Below are outward shift of the neighbours and maximum shift of a host atom of 19 oxygen vacancies. All values were calculated with PBEsol in VASP.

```
crystal     crystal structure                                                                                      defect  mean outward shift of neighbours (Å)  max. shift of a host atom (Å)
CdO               zinc blende                                                                 O vacancy, cell of 31 atoms                                -0.255                           0.25
KCu3O2                   R-3m                                                                 O vacancy, cell of 23 atoms                                -0.246                           0.64
Hf3TiO8                 P-43m                                                   O vacancy (4-fold site), cell of 23 atoms                                -0.146                           0.15
SnSiO4                   Cmmm  O vacancy (next to 1 Si and 2 Sn), +2% biaxial strain in the (001) plane, cell of 23 atoms                                -0.090                           0.21
V2NiTe2O10                P-1                                          O vacancy (next to 1 Te and 2 V), cell of 29 atoms                                -0.089                           0.46
Ir2Pb2O7                Fd-3m                                                   O vacancy (4-fold site), cell of 43 atoms                                -0.086                           0.21
MgZn3O4                  P3m1                                                   O vacancy (site 4 of 8), cell of 47 atoms                                -0.086                           0.31
MgZn4O5                   R3m                                                   O vacancy (site 4 of 5), cell of 29 atoms                                -0.070                           0.27
GeSn3O8                  Pmmm                                                   O vacancy (site 3 of 4), cell of 23 atoms                                -0.057                           0.32
NbO2                   I4_1/a                                                   O vacancy (site 1 of 2), cell of 23 atoms                                -0.048                           0.25
HfGe2SnO8                Cmm2                                                   O vacancy (site 4 of 4), cell of 23 atoms                                -0.042                           0.45
Mg4ZnCdO6                P2/m                                                   O vacancy (site 2 of 4), cell of 23 atoms                                -0.036                           0.29
ZrHfO4                     Pc                                                   O vacancy (site 4 of 4), cell of 23 atoms                                -0.002                           0.07
MnWO4                    P2/c                                          O vacancy (next to 1 Mn and 2 W), cell of 23 atoms                                 0.007                           0.14
AlCuMo2O8                  P2                                                   O vacancy (site 2 of 4), cell of 23 atoms                                 0.105                           0.21
K2TaNbO6                   Pm                                                   O vacancy (site 5 of 5), cell of 29 atoms                                 0.154                           0.19
MnIn2FeO6               P-6m2                                                  O vacancy (next to 3 Fe), cell of 29 atoms                                 0.280                           0.28
Ba3ZrTi2O9               Cmm2                                                  O vacancy (next to 1 Ti), cell of 29 atoms                                 0.303                           0.30
Ti3GeO8                  Immm                                                   O vacancy (site 1 of 3), cell of 35 atoms                                 0.304                           0.32
```

The O vacancy in KCu3O2 has the largest maximum shift of a host atom in the table, 0.64 Å, and the O vacancy in ZrHfO4 the smallest, 0.07 Å. No clear trend links the outward shift of the neighbours to the maximum shift of a host atom in these crystals. The O vacancy in SnSiO4 and the O vacancy in V2NiTe2O10 have nearly the same outward shift of the neighbours, -0.090 Å and -0.089 Å, but their maximum shift of a host atom differs clearly: 0.21 Å against 0.46 Å.